The table below lists the energy above the bulk, band gap, mean nearest-neighbour distance and net spin moment per atom of 7 sheets that contain iodine, calculated with PBE+D3(BJ) in VASP.

```
crystal            form  energy above the bulk (J/m²)  band gap (eV)  mean nearest-neighbour distance (Å)  net moment per atom (μB)
Fe2AsI         2 layers                           0.7            0.0                               2.4817                      1.18
NiICl          2 layers                           0.3            0.0                               2.5309                      0.65
CaNiPI         2 layers                           0.4            0.0                               2.6231                      0.11
Ni3CuI8    single layer                           0.3            0.0                               2.6992                      0.49
NiI2       single layer                           0.3            0.3                               2.7167                      0.67
MnPbI2Cl2      2 layers                           0.2            1.8                               2.7478                      0.83
Ce2TeI2    single layer                           0.3            0.0                               3.1483                      0.48
```

The energy above the bulk tends to be lower where the mean nearest-neighbour distance is larger, although the trend is not strict. Not all crystals follow this pattern. The mean nearest-neighbour distance is larger for CaNiPI (2.6231 Å) than for NiICl (2.5309 Å), whereas the energy above the bulk of CaNiPI (0.4 J/m²) is higher than that of NiICl (0.3 J/m²). The mean nearest-neighbour distance is largest for Ce2TeI2 (3.1483 Å) and smallest for Fe2AsI (2.4817 Å).